Formation energy, lattice parameter a and lattice parameter b in crystals of space group P2/m that contain tin

Calculations with LDA in SIESTA give the formation energy, lattice parameter a and lattice parameter b shown here. The set holds 8 crystals of space group P2/m that contain tin.

```
crystal     formation energy (eV/atom)  a (Å)  b (Å)
ZrTiSn2S8                        -1.12   6.30  3.558
NbSnSe2S2                        -0.71   5.65  3.590
Au3PtSn4                         -0.21   5.54  4.236
ZrTiSn2Se8                       -0.77   6.63  3.692
MgCdSn2Se4                       -0.68   7.03  4.083
ZrTiSn2Te8                       -0.43   7.29  3.844
Ag3PtSn4                         -0.10   5.51  4.248
TaSnS4                           -0.89   5.46  3.488
```

There is a tendency here. Crystals with a higher formation energy mostly show a larger lattice parameter b too. Not every crystal fits. NbSnSe2S2 has a higher formation energy than ZrTiSn2Se8 (-0.71 eV/atom against -0.77 eV/atom), but a smaller lattice parameter b (3.590 Å against 3.692 Å). Of all the crystals here, Ag3PtSn4 has the highest formation energy. Its value is -0.10 eV/atom. The lowest formation energy is that of ZrTiSn2S8, -1.12 eV/atom. Consider the series ZrTiSn2S8 -1.12 eV/atom, ZrTiSn2Se8 -0.77 eV/atom, ZrTiSn2Te8 -0.43 eV/atom. One element moves down a group, and the formation energy increases each time.